Mean nearest-neighbour distance and density of crystals of three elements

Calculations with SevenNet-l3i5 in SevenNet provided the mean nearest-neighbour distance and density of the 15 crystals of three elements in the table. Unlike the other columns, the mean atomic mass was derived from the formula.

| crystal | mean atomic mass (u) | mean nearest-neighbour distance (Å) | density (g/cm³) |
|---|---|---|---|
| KMnI3 (P6_3/mmc) | 94.95 | 3.129 | 3.98 |
| NaAlPb (P4/nmm) | 85.72 | 3.058 | 5.26 |
| LaInPd2 (P6_3/mmc) | 116.64 | 2.887 | 8.63 |
| LuZrPt4 (C2/m) | 174.42 | 2.867 | 15.89 |
| InCuAg2 (Pmm2) | 98.53 | 2.854 | 9.34 |
| In2CoSn (P3m1) | 101.82 | 2.779 | 7.77 |
| Ba2Si3Ge (Imm2) | 71.92 | 2.720 | 4.49 |
| LiFe6Ge4 (R-3m) | 57.50 | 2.462 | 7.36 |
| TaWC (R3m) | 125.60 | 2.135 | 15.42 |
| HfCdO3 (R32) | 67.78 | 2.125 | 8.32 |
| FeMoB2 (Pmc2_1) | 43.35 | 2.006 | 7.67 |
| ScGaN2 (Pmc2_1) | 35.67 | 2.003 | 4.49 |
| MgZn4O5 (I-4) | 36.58 | 1.996 | 4.91 |
| InAlN2 (Cm) | 42.45 | 1.978 | 5.36 |
| Si3Ge3N8 (P-6) | 29.59 | 1.777 | 4.23 |

Of the crystals in the table, LuZrPt4 has the highest density (15.89 g/cm³) and KMnI3 the lowest density (3.98 g/cm³). With some exceptions, the crystals with a higher mean atomic mass are also those with a higher density. An exception is KMnI3: its mean atomic mass is higher than that of InAlN2 (94.95 u against 42.45 u), yet its density is lower (3.98 g/cm³ against 5.36 g/cm³). Although the atoms of KMnI3 are heavier on average than those of InAlN2, its density is lower. This follows from its larger volume per atom, 39.588 Å³ against 13.152 Å³. Grouping the table by whether the crystals contain nitrogen gives a mean density of 4.69 g/cm³ for those 3 crystals and 8.25 g/cm³ for the others.